For 18 crystals of three elements we calculated mean nearest-neighbour distance and density with PET-MAD-S 1.6, using UPET 0.3.1, and collected the results in the table. The mean atomic mass needs no calculation, since the formula already fixes it.

\begin{tabular}{lrrrr}
\hline
crystal & structure & mean atomic mass (u) & mean nearest-neighbour distance (Å) & density (g/cm³) \\
\hline
ZrTiO4 & P-4m2 & 33.85 & 1.9799 & 5.295 \\
CdGeB4 & Pmmm & 38.05 & 2.0640 & 5.821 \\
VMoN2 & P3m1 & 43.73 & 2.0970 & 7.801 \\
BaTiO3 & Amm2 & 46.64 & 2.0625 & 5.950 \\
InHCl2 & P4/mmm & 46.68 & 2.2046 & 3.213 \\
ScInN2 & P4/nmm & 46.95 & 2.2374 & 6.528 \\
LuYF6 & Fm-3m & 47.23 & 2.1326 & 3.951 \\
K4Br3Cl & Pm-3m & 53.94 & 3.2688 & 2.565 \\
TiMoP & Pmn2\_1 & 58.26 & 2.4548 & 6.788 \\
LuYCl6 & Fm-3m & 59.57 & 2.5965 & 2.774 \\
Zr2SnC & P6\_3/mmc & 78.29 & 2.5139 & 7.159 \\
RbLuS2 & R-3m & 81.14 & 2.8565 & 5.187 \\
Ta2NbC3 & Immm & 81.81 & 2.2205 & 12.168 \\
LiIn2Pd & Heusler & 85.75 & 2.8399 & 8.076 \\
Ta3Si2Ge4 & C222 & 98.84 & 2.5990 & 10.695 \\
In3Sb2P & P3m1 & 103.16 & 2.6896 & 5.399 \\
HgPbSe2 & P3m1 & 141.43 & 2.7496 & 6.784 \\
CuPt2W & P4/mmm & 159.39 & 2.6832 & 18.302 \\
\hline
\end{tabular}

In most pairs, the crystal with the larger mean nearest-neighbour distance also has the higher mean atomic mass. K4Br3Cl and Ta3Si2Ge4 go against this. The mean nearest-neighbour distance is 3.2688 Å for K4Br3Cl and 2.5990 Å for Ta3Si2Ge4, while the mean atomic mass is 53.94 u for K4Br3Cl and 98.84 u for Ta3Si2Ge4, so K4Br3Cl has the lower mean atomic mass despite its larger mean nearest-neighbour distance. K4Br3Cl tops the table in mean nearest-neighbour distance with 3.2688 Å, while ZrTiO4 comes last with 1.9799 Å. For In3Sb2P and CuPt2W the mean nearest-neighbour distance is almost the same, 2.6896 Å and 2.6832 Å, but the mean atomic masses differ clearly, at 103.16 u and 159.39 u.